# Table of formation energy, net spin moment per atom and volume per atom for crystals of space group Fm-3m

For 8 crystals of space group Fm-3m, the table gives the formation energy, net spin moment per atom and volume per atom, all calculated in VASP at the PBE level.

```
crystal	formation energy (eV/atom)	net moment per atom (μB)	volume per atom (Å³)
Sc6Al16Co7	-0.57	0.00	15.13
MnNi6S8	-0.29	0.18	14.22
Ta6Fe8Ni8Ge7	-0.27	0.00	12.91
Cd6Ni16Ge7	-0.21	0.00	13.54
Nb6Cr8Co8Ge7	-0.15	0.09	13.24
Co8Ni8Mo6Ge7	-0.12	0.19	12.56
CdCo22B6	-0.10	0.94	9.97
Mn8Zn7RuBi8	0.16	0.00	20.15
```

In most cases, the crystals with a larger volume per atom show a smaller net spin moment per atom. MnNi6S8 doesn't follow this tendency: its volume per atom is larger than that of Ta6Fe8Ni8Ge7 (14.22 Å³ against 12.91 Å³), yet its net spin moment per atom is larger (0.18 μB against 0.00 μB).